# Formation energy, Young's modulus and transverse speed of sound of crystals that contain manganese

Calculated values of the formation energy, Young's modulus and transverse speed of sound follow for 10 crystals that contain manganese. The method is MACE-MPA-0, and the program is MACE. The mean atomic mass requires no calculation beyond the formula.

| crystal | formation energy (eV/atom) | Young's modulus (GPa) | transverse speed of sound (km/s) | mean atomic mass (u) |
|---|---|---|---|---|
| SrMnIn2 (I4/mmm) | −0.005 | 43 | 1.7 | 93 |
| ScMnAu4 (C2/m) | −0.452 | 121 | 1.8 | 148 |
| MnFe2Pd (P-6m2) | 0.110 | 128 | 2.3 | 68 |
| Mn2FeGe (F-43m) | −0.096 | 181 | 2.9 | 60 |
| NdMn6Si5Ge (P6mm) | −0.385 | 184 | 3.4 | 53 |
| YMn6Ge5Sn (P-6m2) | −0.310 | 186 | 3.2 | 69 |
| Mn2Ni5 (Immm) | −0.027 | 197 | 3.0 | 58 |
| MnNi6Pt (Pmm2) | −0.081 | 204 | 2.7 | 75 |
| MnNi5 (Cmmm) | −0.073 | 235 | 3.3 | 58 |
| MnCo2NiB4 (Pm) | −0.340 | 318 | 4.1 | 34 |

Crystals with a higher transverse speed of sound mostly have a lower mean atomic mass. Compare YMn6Ge5Sn with Mn2FeGe: the transverse speed of sound is 3.2 km/s and 2.9 km/s, so YMn6Ge5Sn has the higher transverse speed of sound. The mean atomic mass of YMn6Ge5Sn (69 u) is nevertheless higher than that of Mn2FeGe (60 u). Highest value of transverse speed of sound: MnCo2NiB4, 4.1 km/s. Lowest value: SrMnIn2, 1.7 km/s.